Table of densities for crystals that contain sodium

The table below lists the calculated densities of 19 crystals that contain sodium, obtained with SevenNet-l3i5 in SevenNet 0.13.0. Only the mean atomic mass was obtained without calculation, simply from the formula.

| crystal | density (g/cm³) | mean atomic mass (u) |
|---|---|---|
| NaAu2N (P4/mmm) | 8.4 | 108 |
| NaBiO2 (R-3m) | 7.1 | 66 |
| KNaTa2O6 (Pmm2) | 6.7 | 52 |
| NaAuO (Cmme) | 6.7 | 79 |
| NaFe2Sb2 (I4/mmm) | 5.9 | 76 |
| NaSbO2 (R-3m) | 5.1 | 44 |
| NaAgPdH4 (I-4m2) | 4.8 | 34 |
| Na2LaYO4 (C2/m) | 4.5 | 42 |
| NaNbO3 (R3m) | 4.2 | 33 |
| NaSnS2 (R-3m) | 3.8 | 51 |
| Ba2NaLiH6 (Fm-3m) | 3.7 | 31 |
| Na2V2S3O3 (R3m) | 3.2 | 29 |
| BaNa2Sr3Li2H12 (P-4m2) | 3.1 | 24 |
| NaMgF3 (Cmcm) | 3.0 | 21 |
| K3NaCr2O8 (P-3m1) | 2.6 | 27 |
| Rb3NaO12 (I-42m) | 2.6 | 29 |
| K2NaSbS4 (I-42m) | 2.6 | 44 |
| KNa2CrF6 (Fm-3m) | 2.5 | 25 |
| Na3LiS4 (P-6m2) | 2.0 | 26 |

If the rows are compared pairwise, the one with the higher mean atomic mass usually also has the higher density. Against the tendency, K2NaSbS4 combines a higher mean atomic mass than Ba2NaLiH6 (44 u against 31 u) with a density that is lower (2.6 g/cm³ against 3.7 g/cm³). Why is K2NaSbS4 less dense than Ba2NaLiH6 despite its heavier atoms? Each atom occupies more space (28.152 Å³ against 13.904 Å³), and since density is mean atomic mass over volume per atom, this outweighs the extra mass. Another exception appears with NaSnS2 and NaAgPdH4: NaSnS2 has the higher mean atomic mass (51 u against 34 u), yet its density is lower than that of NaAgPdH4 (3.8 g/cm³ against 4.8 g/cm³). Comparing NaSnS2 with NaAgPdH4, we see that NaSnS2 has the heavier atoms and yet the lower density. This follows from the room they take up, 22.673 Å³ per atom against 11.848 Å³, because density is mean atomic mass over volume per atom.